Calculated density of states near the Fermi level, lattice parameter a and density of 16 crystals with the half-Heusler structure. Method LDA, program VASP 6.6.1.

| crystal | DOS within 0.2 eV of the Fermi level (states/eV per atom) | a (Å) | density (g/cm³) |
|---|---|---|---|
| CuSiC | 0.5 | 5.16 | 5.008 |
| CoSiC | 0.4 | 4.93 | 5.497 |
| TaNiSi | 0.7 | 5.58 | 10.246 |
| AlCuAg | 0.4 | 5.77 | 6.853 |
| NiMoSi | 1.5 | 5.50 | 7.282 |
| MgAgSb | 0.2 | 6.41 | 6.403 |
| ZnInGe | 0.5 | 6.35 | 6.559 |
| PdSiAs | 0.5 | 5.90 | 6.768 |
| NiPdSi | 0.6 | 5.49 | 7.770 |
| CoNiSi | 1.3 | 5.24 | 6.737 |
| PtSiC | 0.4 | 5.41 | 9.892 |
| MgInGe | 0.6 | 6.53 | 5.051 |
| MgPtSb | 0.4 | 6.23 | 9.350 |
| PdSiC | 0.5 | 5.36 | 6.329 |
| NiSiC | 0.3 | 4.97 | 5.350 |
| GaNiAs | 0.3 | 5.62 | 7.613 |

No clear link between lattice parameter a and density appears here. In NiSiC 4.97 Å, PdSiC 5.36 Å, PtSiC 5.41 Å, one element moves down its group and lattice parameter a rises at each step.